Table 1 gives calculated values of Debye temperature and Poisson's ratio for 6 crystals that contain sulfur. The calculations used LDA and were run in VASP. The mean atomic mass is not a calculated result. It follows directly from the chemical formula.

| crystal | structure | elastic Debye temperature (K) | Poisson's ratio | mean atomic mass (u) |
|---|---|---|---|---|
| Mg5SeS4 | I4/mmm | 535.48 | 0.22 | 33 |
| IrSbS | Pmn2_1 | 357.73 | 0.27 | 115 |
| InPS4 | I-4 | 242.27 | 0.28 | 46 |
| AlCuSeS | R3m | 332.67 | 0.32 | 50 |
| Cd4Te3S | Pmm2 | 175.19 | 0.36 | 108 |
| Cd2SeS | R3m | 202.04 | 0.37 | 84 |

Where the Debye temperature is higher, the Poisson's ratio is usually lower. A counterexample is found in AlCuSeS and InPS4. With 332.67 K against 242.27 K, AlCuSeS has the higher Debye temperature. With 0.32 against 0.28, its Poisson's ratio is still higher than that of InPS4. At 0.37, the Poisson's ratio of Cd2SeS is the highest in the set. At 0.22, that of Mg5SeS4 is the lowest.